For 11 crystals of two elements, the table gives the maximum zone-centre phonon frequency without LO shift, mean nearest-neighbour distance and minimum optical phonon frequency as calculated with LDA in GPAW.

```
crystal     structure  max. phonon at Γ, no LO shift (cm⁻¹)  mean nearest-neighbour distance (Å)  min. optical phonon at Γ (cm⁻¹)
GaSb         wurtzite                                229.31                               2.6133                             35.9
SrSi2          P4_332                                429.16                               2.6400                             62.1
TaSi         P6_3/mmc                                471.68                               2.4607                             63.7
SiGe3             R3m                                400.85                               2.3984                             66.3
Ag3Bi      Cu3Au type                                132.25                               2.9917                             68.7
Ga2Cu          P4/mmm                                254.55                               2.4868                             75.3
Ag2Sn    antifluorite                                161.27                               2.7362                             99.4
ReSi            P2_13                                454.39                               2.3829                            129.9
Si3C             P3m1                                716.53                               2.0092                            134.7
Zr2Cu          I4/mmm                                219.99                               2.7861                            136.5
Al2Ir    antifluorite                                329.72                               2.5150                            249.8
```

- A larger mean nearest-neighbour distance mostly goes with a lower maximum zone-centre phonon frequency without LO shift in this table.
- The tendency does not hold for SrSi2 and Ga2Cu: SrSi2 has the larger mean nearest-neighbour distance, 2.6400 Å against 2.4868 Å, but a higher maximum zone-centre phonon frequency without LO shift, 429.16 cm⁻¹ against 254.55 cm⁻¹.
- Of all the crystals listed, Ag3Bi has the largest mean nearest-neighbour distance (2.9917 Å) and Si3C the smallest (2.0092 Å).